# Computed gap between filled and empty levels and change in volume per atom of selected point defects in crystals that contain lithium

Table contents: gap between filled and empty levels and change in volume per atom of 11 point defects in crystals that contain lithium, from r2SCAN calculations performed with the unnamed plane-wave code.

| crystal | crystal structure | defect | gap between filled and empty levels (eV) | change in volume (%) |
|---|---|---|---|---|
| Li2CdGeSe4 | I-42m | Zn-doped, cell of 40 atoms | 1.9 | -1.24 |
| LiNbO3 | R3c | Rh-doped, cell of 40 atoms | 0.0 | -1.15 |
| Li2NbBiO6 | R-3 | 14.3% Sn | 0.0 | -0.31 |
| LiScS2 | R-3m | P-doped, cell of 52 atoms | 0.4 | 0.26 |
| LiZrAlPd | F-43m | Na-doped, cell of 32 atoms | 0.9 | 1.18 |
| LiGe2N3 | Cmc2_1 | O-doped, cell of 36 atoms | 0.0 | 1.27 |
| Li2S | antifluorite | Na-doped, cell of 48 atoms | 3.9 | 1.75 |
| Li2PNO2 | Cmc2_1 | 25% C | 1.8 | 2.30 |
| KNaLi6Pb2O8 | P1 | Cd-doped, cell of 36 atoms | 0.0 | 3.89 |
| LiInTe2 | I-42d | Pb-doped, cell of 32 atoms | 0.0 | 4.28 |
| Li3NbS4 | P-43m | 16.7% Ga | 2.1 | 6.28 |

Change in volume per atom and gap between filled and empty levels show no systematic correlation here.